### Results for crystals of space group Fm-3m, elastic constant C44, shear modulus and volume per atom

Below are the elastic constant C44, shear modulus and volume per atom for 7 crystals of space group Fm-3m, calculated with MACE-MPA-0 as implemented in MACE 0.3.16.

```
crystal    C44 (GPa)  shear modulus (GPa)  volume per atom (Å³)
PrCd3          27.02                22.01                  24.6
Ca2MgOsO6      29.74                44.20                  12.1
BaSrRu2O6      70.56                60.96                  13.0
Ni7Ru         132.47                97.14                  11.4
La2AlFeO6     105.49                97.46                  11.6
K2TaNbO6       88.66               107.32                  13.2
LuYAl2O6      144.22               137.37                  10.0
```

On the whole, a larger volume per atom goes along with a lower elastic constant C44 in this set. One pair that goes against the trend is K2TaNbO6 and Ca2MgOsO6. The volume per atom is 13.2 Å³ for K2TaNbO6 and 12.1 Å³ for Ca2MgOsO6, while the elastic constant C44 is 88.66 GPa and 29.74 GPa, so the elastic constant C44 of K2TaNbO6 is higher despite its larger volume per atom.